## Calculated electron affinity, minimum direct gap and ionisation energy for films with (11-20) faces

10 films with (11-20) faces were calculated with LDA in SIESTA 5.4.2. The table gives their electron affinity, minimum direct gap and ionisation energy. Structures were relaxed beforehand with PBE.

```
crystal           crystal structure             film  electron affinity (eV)  minimum direct gap (eV)  ionisation energy (eV)
Sr2H3I(11-20)                 P-3m1            6.4 Å                   1.250                    2.894                     3.8
MgCd2Te3(11-20)                P3m1            4.7 Å                   3.480                    2.331                     5.8
SiGe2Sn(11-20)                  R3m  8.4 Å, H-capped                   3.738                    1.192                     4.7
Al2GaAsP2(11-20)               P3m1            3.9 Å                   3.814                    2.095                     5.8
Ga2SbAs(11-20)                  R3m            4.2 Å                   3.932                    1.539                     5.2
Zn3Se2S(11-20)                 P3m1            8.0 Å                   4.015                    2.130                     6.1
AlGa2As3(11-20)                P3m1            8.1 Å                   4.106                    1.327                     5.2
InAlN2(11-20)                  P3m1            6.7 Å                   4.478                    1.160                     5.6
MgGaInO4(11-20)                 R3m            5.1 Å                   4.622                    1.376                     6.0
GaInBAs3(11-20)                P3m1            5.9 Å                   4.794                    0.307                     4.9
```

A larger minimum direct gap tends to go with a smaller electron affinity in this set. Zn3Se2S(11-20) and SiGe2Sn(11-20) go against this: Zn3Se2S(11-20) has the larger minimum direct gap (2.130 eV against 1.192 eV), yet its electron affinity is larger, 4.015 eV against 3.738 eV.